I calculated the effective electron mass, formation energy and effective hole mass for 17 crystals of space group Cm with PBEsol, using VASP 6.6.1, and list the results below.

| crystal | electron mass (mₑ) | formation energy (eV/atom) | hole mass (mₑ) |
|---|---|---|---|
| Al3GaInSb5 | 0.05 | -0.099 | 0.114 |
| NaGaHg2Se3S | 0.06 | -0.512 | 0.175 |
| MgCd2HgSe4 | 0.06 | -0.627 | 0.170 |
| Al3Ga2InAs6 | 0.06 | -0.335 | 0.144 |
| Al4In2SbAs3P2 | 0.10 | -0.310 | 0.191 |
| Al3InSbAs3 | 0.10 | -0.273 | 0.161 |
| Mg3ZnCd2Te6 | 0.11 | -0.597 | 0.255 |
| AlGa5As2P4 | 0.12 | -0.392 | 0.191 |
| Al3In3As2P4 | 0.15 | -0.340 | 0.254 |
| Zn5Cd3S8 | 0.15 | -0.725 | 0.395 |
| MgZnS2 | 0.22 | -1.108 | 0.554 |
| CaCu2SiSeS3 | 0.30 | -0.842 | 0.659 |
| Y2Sc2AlInN6 | 0.33 | -1.404 | 0.467 |
| Al3B3PN5 | 0.48 | -0.785 | 0.535 |
| CaMnSeS | 0.60 | -1.198 | 0.501 |
| Sc2GaN3 | 0.62 | -1.381 | 0.457 |
| Zr2HfTiO8 | 0.92 | -3.443 | 3.192 |

The formation energy is highest for Al3GaInSb5 and lowest for Zr2HfTiO8. I see a general tendency for the effective hole mass to decrease as the formation energy increases. Al3In3As2P4 and MgCd2HgSe4 go against this: Al3In3As2P4 has the higher formation energy of the two (-0.340 eV/atom against -0.627 eV/atom), yet its effective hole mass is larger (0.254 mₑ against 0.170 mₑ). Another case I noted: the formation energy of CaCu2SiSeS3 is higher than that of Y2Sc2AlInN6 (-0.842 eV/atom and -1.404 eV/atom), while its effective hole mass, at 0.659 mₑ, is larger than the 0.467 mₑ I obtained for Y2Sc2AlInN6. Taking only the 3 crystals that contain antimony, the mean formation energy is -0.227 eV/atom, compared with -0.978 eV/atom for all other entries.